### Calculated volume per atom, formation energy and Young's modulus of crystals of space group Cm

The table lists 10 crystals of space group Cm with their volume per atom, formation energy and Young's modulus. We calculate all values with PET-OMat-S in UPET 0.3.1.

| crystal | volume per atom (Å³) | formation energy (eV/atom) | Young's modulus (GPa) |
|---|---|---|---|
| Mg4In8SbAs3 | 26.066 | -0.1113 | 19.62 |
| AlGaIn4Sb4As2 | 31.830 | -0.1535 | 58.24 |
| Ga8In2Sb5As5 | 28.047 | -0.1998 | 71.78 |
| Al2Ga3Sb4P | 28.054 | -0.1803 | 76.02 |
| Si14GeSn | 21.418 | 0.0510 | 132.22 |
| Al2GaB3As6 | 18.449 | -0.0479 | 148.22 |
| TaAl2Co3 | 12.980 | -0.2404 | 166.04 |
| TaNb2AsP2 | 16.632 | -0.8427 | 258.97 |
| Nb3Co6NiW3 | 13.280 | -0.1165 | 274.63 |
| Si5GeC4 | 12.506 | 0.1683 | 279.18 |

At the top of the Young's modulus scale stands Si5GeC4, with 279.18 GPa. At the bottom stands Mg4In8SbAs3, with 19.62 GPa. Crystals with a higher Young's modulus mostly have a smaller volume per atom.

Mg4In8SbAs3 has a Young's modulus of 19.62 GPa and a volume per atom of 26.066 Å³. Al2Ga3Sb4P has a higher Young's modulus, 76.02 GPa. Its volume per atom, 28.054 Å³, is nonetheless larger. This pair goes against the trend. Group the crystals. Those that contain antimony (4 of them) average 56.41 GPa in Young's modulus. The remaining ones average 209.88 GPa.